Table of lattice parameter c, lattice parameter b and bulk modulus: crystals of space group Pc

For 8 crystals of space group Pc, UPET calculations at the PET-OMat-S+D3(BJ) level give the lattice parameter c, lattice parameter b and bulk modulus shown below.

| crystal | c (Å) | b (Å) | bulk modulus (GPa) |
|---|---|---|---|
| Zn2GeSnN4 | 8.4894 | 5.672 | 154 |
| YInTe2Cl2 | 7.6719 | 7.993 | 15 |
| NaIn2AgSe4 | 7.3082 | 8.967 | 39 |
| Sn2Se3S | 6.5859 | 7.612 | 38 |
| Ga2Cu2SeS3 | 6.5378 | 7.598 | 81 |
| GeSeS | 6.2063 | 7.800 | 23 |
| Mg2GeSnN4 | 5.6503 | 6.745 | 135 |
| Mg2SiSnN4 | 5.4428 | 6.752 | 142 |

Bulk modulus ranges from 15 GPa for YInTe2Cl2 to 154 GPa for Zn2GeSnN4. As lattice parameter b rises, bulk modulus mostly falls. NaIn2AgSe4 and GeSeS break the pattern. The lattice parameter b of NaIn2AgSe4 is larger (8.967 Å against 7.800 Å), but its bulk modulus is higher (39 GPa against 23 GPa). The 3 entries that contain nitrogen average 144 GPa in bulk modulus, against 39 GPa for all other entries.

Such calculations say nothing about whether every one of these crystals can be made, and some have been described only on paper.